### Table: volumes per atom, crystals that contain lead

Calculated volumes per atom for 12 crystals that contain lead (PBEsol, VASP). Mean atomic masses were taken from the formulae and are not outputs of the runs.

```
crystal      structure  mean atomic mass (u)  volume per atom (Å³)
Sr2NbPbO6       P4/mmm                    57                 14.63
HfRuPb2O6         C2/m                    79                 12.86
In4Sn3Pb         I-42m                   128                 27.10
ZnPb3S4           R-3m                   102                 22.97
Pb4CCl4         I4/mmm                   109                 24.30
SiPbO4            Cmmm                    50                 10.82
Si3Pb3N8            Pm                    58                 13.87
ZrHf3Pb4O12       I4mm                    82                 14.11
Pb3Te2Se         P-6m2                   159                 31.99
NbPb2SbO6         Pmm2                    73                 16.29
Ni3Pt3Pb2        P-4m2                   147                 15.17
SnPb4S5           R-3m                   111                 25.28
```

The largest volume per atom in the table is that of Pb3Te2Se (31.99 Å³), the smallest that of SiPbO4 (10.82 Å³). On the whole, crystals with a higher mean atomic mass also have a larger volume per atom, though not without exception. The trend fails for HfRuPb2O6 and Sr2NbPbO6. Although the mean atomic mass of HfRuPb2O6 is higher (79 u, against 57 u), its volume per atom is smaller, at 12.86 Å³ against 14.63 Å³. Ni3Pt3Pb2 and Pb4CCl4 also go against the trend. Ni3Pt3Pb2 has the higher mean atomic mass (147 u against 109 u), yet its volume per atom is smaller (15.17 Å³ against 24.30 Å³). Taking only the 5 crystals that contain oxygen gives a mean volume per atom of 13.74 Å³. All other entries give 22.95 Å³.